Calculations with revTPSS in VASP 6.6.1 give the minimum direct gaps of the 10 crystals that contain niobium listed below. The structures used here come from an earlier relaxation with r2SCAN. The column of mean atomic masses is derived from the formulas rather than computed.

| crystal | structure | mean atomic mass (u) | minimum direct gap (eV) |
|---|---|---|---|
| Ba2NbBiO6 | Amm2 | 67.25 | 0.87 |
| NbFeSb | half-Heusler | 90.17 | 1.24 |
| K2TaNbO6 | Amm2 | 44.80 | 2.36 |
| ScNbPb2O6 | Pmm2 | 64.83 | 2.43 |
| Nb2O5 | Pbam | 37.97 | 2.76 |
| Rb3NbO8 | I-42m | 39.78 | 3.14 |
| Ba3Nb2ZnO9 | P-3m1 | 53.81 | 3.17 |
| BaCaScNbO6 | R3 | 41.13 | 3.38 |
| ScNbSiGeO8 | I-4m2 | 30.55 | 3.42 |
| Sc2TaNbO8 | P2 | 40.98 | 3.78 |

The mean atomic mass and the minimum direct gap tend to move in opposite directions: a higher mean atomic mass usually comes with a smaller minimum direct gap. The tendency does not hold for BaCaScNbO6 and Nb2O5. The mean atomic mass of BaCaScNbO6 is higher (41.13 u against 37.97 u), but its minimum direct gap is larger (3.38 eV against 2.76 eV). The minimum direct gap ranges from 0.87 eV for Ba2NbBiO6 to 3.78 eV for Sc2TaNbO8.